**Films that contain cadmium: band gap and electron affinity**

9 films that contain cadmium, band gap and electron affinity. All values calculated with HSE06@PBE in GPAW. Before these calculations, all structures had been relaxed with PBE.

```
crystal             crystal structure                    film  band gap (eV)  electron affinity (eV)
In2CdSe4(101)                   I-42m                  15.9 Å            1.6                   4.787
Mg2ZnCdO4(010)                   Amm2                  16.0 Å            2.5                   4.523
CdF2(110)                    fluorite                   9.7 Å            4.8                   4.290
ZnCd2Se2S(010)                     Cm                   8.4 Å            2.4                   4.042
Mg2Cd2TeSe3(11-20)               P3m1                  11.0 Å            2.4                   3.857
ZnCdHgTe3(010)                      –  9 Å, Te at the surface            1.7                   3.833
Zn6Cd2S7O(11-20)                    –   8 Å, O at the surface            3.1                   3.782
BeCdHgTe3(11-20)                 P3m1                   6.7 Å            2.0                   3.686
Cd3TeSe2(11-20)                  P3m1                   4.5 Å            2.6                   3.551
```

In2CdSe4(101) has the largest electron affinity in the table (4.787 eV), Cd3TeSe2(11-20) the smallest (3.551 eV). The data show no clear dependence of electron affinity on band gap.